### Crystals of two elements: density, volume per atom, Young's modulus and Fermi velocity

We start with a table of 13 crystals of two elements. Its columns show the density, volume per atom, Young's modulus and Fermi velocity, each calculated with SIESTA at the PW91 level. With PW91, calculated volumes usually come out slightly too large, so the densities are slightly too low.

```
crystal   structure  density (g/cm³)  volume per atom (Å³)  Young's modulus (GPa)  mean Fermi velocity (×10⁵ m/s)
LaAg      CsCl type            7.506                27.298                   28.9                            4.57
TaRu3    Cu3Au type           13.486                14.904                  339.0                            4.72
AgAu         P4/mmm           14.079                17.977                   75.6                           11.59
LaS       rock salt            5.508                25.770                  103.8                            6.86
WN          WC type           15.754                10.427                  425.2                            6.98
Ni3Si    Cu3Au type            7.866                10.775                  294.1                            1.62
CoSi2        I4/mmm            5.218                12.209                  188.3                            5.54
Mn3Si    Cu3Au type            6.885                11.632                  143.5                            1.89
LaH2       fluorite            5.171                15.084                   86.4                            5.13
LiHg      CsCl type            9.940                17.335                   70.0                           12.13
ZrSi      rock salt            5.014                19.758                  125.0                            4.40
WN         wurtzite           13.745                11.951                  194.9                            3.92
NbH2       fluorite            6.644                 7.908                  199.1                            5.29
```

Of the crystals in the table, WN (WC type) has the highest Young's modulus, at 425.2 GPa, and LaAg has the lowest, at 28.9 GPa. As a rule, crystals with a larger volume per atom have a lower Young's modulus, though there are exceptions. Compared with Mn3Si, TaRu3 has the larger volume per atom (14.904 Å³ against 11.632 Å³), yet its Young's modulus of 339.0 GPa is higher than the 143.5 GPa of Mn3Si. LaS and LiHg form another exception: LaS has the larger volume per atom (25.770 Å³ against 17.335 Å³), yet its Young's modulus of 103.8 GPa is higher than that of LiHg, which is 70.0 GPa.